### Maximum gap near the Fermi level and maximum atomic spin moment for a set of point defects in crystals that contain scandium

Listed are 10 point defects in crystals that contain scandium together with their maximum gap near the Fermi level and maximum atomic spin moment. The values were calculated in VASP with HSE06. All structures used here were previously relaxed with r2SCAN.

| crystal | crystal structure | defect | max. gap near the Fermi level (eV) | max. spin moment of an atom (μB) |
|---|---|---|---|---|
| YSc2InN4 | I4/mmm | Y vacancy, cell of 31 atoms | 0.66 | 0.360 |
| ScPtSb | half-Heusler | Sc-on-Sb antisite, cell of 24 atoms | 0.66 | 0.275 |
| ScBiO3 | R3c | Pb-doped, cell of 30 atoms | 1.59 | 0.259 |
| MgSc2Se4 | spinel | Mg interstitial, cell of 29 atoms | 1.99 | 0.000 |
| ScZrTaO6 | P4_2nm | Ta vacancy, cell of 35 atoms | 2.17 | 1.052 |
| ScAl2InS6 | R3 | 12.5% Hg | 2.26 | 0.092 |
| ScAlN2 | Cm | Ti-doped, cell of 24 atoms | 2.67 | 0.708 |
| NaScSe2O6 | Pnma | Hf-doped, cell of 40 atoms | 3.39 | 0.284 |
| Sc2Si2O7 | C2/m | 16.7% Pb | 3.71 | 0.309 |
| YScTa2O8 | P2 | Li interstitial, cell of 25 atoms | 5.33 | 0.202 |

Within this table, the maximum atomic spin moment and the maximum gap near the Fermi level show no clear relation to each other. With 1.052 μB, the Ta vacancy in ScZrTaO6 shows the largest maximum atomic spin moment of the set, while the Mg interstitial in MgSc2Se4, with 0.000 μB, shows the smallest.